### Calculated minimum direct gap, volume per atom and effective hole mass of crystals of space group P3m1

What follows is a table of minimum direct gap, volume per atom and effective hole mass for 10 crystals of space group P3m1, computed with the unnamed plane-wave code at the PBE level. The column with the mean atomic mass is taken from the formula of each crystal rather than from the calculations.

```
crystal      mean atomic mass (u)  minimum direct gap (eV)  volume per atom (Å³)  hole mass (mₑ)
Si3Ge                        39.2                     0.62                  21.2            0.19
ZnPbTeSe                    119.8                     0.94                  33.7            0.40
MgZn4CdO6                    41.2                     0.43                  13.0            0.52
ZnPbS2                       84.2                     1.70                  27.0            0.62
GaInB2N4                     32.8                     0.93                   9.7            0.70
Al3InN4                      31.5                     1.35                  11.9            0.71
HgPbS2                      118.0                     0.80                  31.3            0.73
CdPbS2                       95.9                     1.89                  30.7            0.80
Mg2Pb2TeSe3                 103.4                     1.81                  35.0            1.04
LaLuY2O6                     58.8                     4.14                  14.3            1.28
```

The effective hole mass is largest for LaLuY2O6, with 1.28 mₑ, and smallest for Si3Ge, with 0.19 mₑ. As a rule, though not without exceptions, the crystals whose effective hole mass is larger are also those whose minimum direct gap is larger. One departure from this trend is HgPbS2: its effective hole mass of 0.73 mₑ is larger than that of ZnPbS2 (0.62 mₑ), yet its minimum direct gap, 0.80 eV, is smaller than the 1.70 eV of ZnPbS2. The 3 crystals that contain zinc have a mean effective hole mass of 0.51 mₑ, compared with 0.78 mₑ for the rest. In the series ZnPbS2 0.62 mₑ, CdPbS2 0.80 mₑ, HgPbS2 0.73 mₑ, where only one element changes as it moves down its group, the effective hole mass does not change in one direction throughout.

The densities here are likely to be slightly too low, since PBE usually gives volumes a little larger than measured ones.